### Table of mean nearest-neighbour distance, density and formation energy for crystals that contain antimony

Listed here are mean nearest-neighbour distance, density and formation energy for 9 crystals that contain antimony. They were obtained from calculations with the unnamed code at the PBEsol level. The mean atomic mass requires no calculation beyond the formula of each crystal.

| crystal | structure | mean nearest-neighbour distance (Å) | density (g/cm³) | formation energy (eV/atom) | mean atomic mass (u) |
|---|---|---|---|---|---|
| Sr2MgCd3Bi2Sb2 | Cm | 2.985 | 6.5 | -0.5029 | 120 |
| AlIn6Sb7 | R3 | 2.767 | 5.5 | -0.0766 | 112 |
| In3Sb2As | I-4m2 | 2.742 | 5.7 | -0.0957 | 110 |
| In6Sb3As2P | Cm | 2.656 | 5.5 | -0.1061 | 103 |
| Sr2Mg3CdBi2Sb2 | Cm | 2.984 | 5.6 | -0.6290 | 102 |
| ZnSiSb2 | I-42d | 2.595 | 5.2 | 0.0545 | 84 |
| Zn2Si2Sb3As | C2 | 2.478 | 5.1 | 0.0109 | 78 |
| AlSb | Cm | 2.749 | 5.1 | 0.1359 | 74 |
| K2BiSbO4 | C2 | 2.196 | 5.3 | -1.4792 | 59 |

The mean atomic mass and the density broadly rise together: a higher mean atomic mass usually comes with a higher density. The tendency does not hold for Zn2Si2Sb3As compared with K2BiSbO4. With a higher mean atomic mass (78 u, against 59 u for K2BiSbO4), Zn2Si2Sb3As has a lower density, 5.1 g/cm³ against 5.3 g/cm³. Zn2Si2Sb3As is the less dense of the two although its atoms are heavier than those of K2BiSbO4. The reason is its larger volume per atom, 25.5 Å³ against 18.6 Å³. Since density is mean atomic mass divided by volume per atom, this accounts for the difference. For the 3 crystals in the table that contain bismuth, the density averages 5.8 g/cm³. The remaining crystals average 5.3 g/cm³.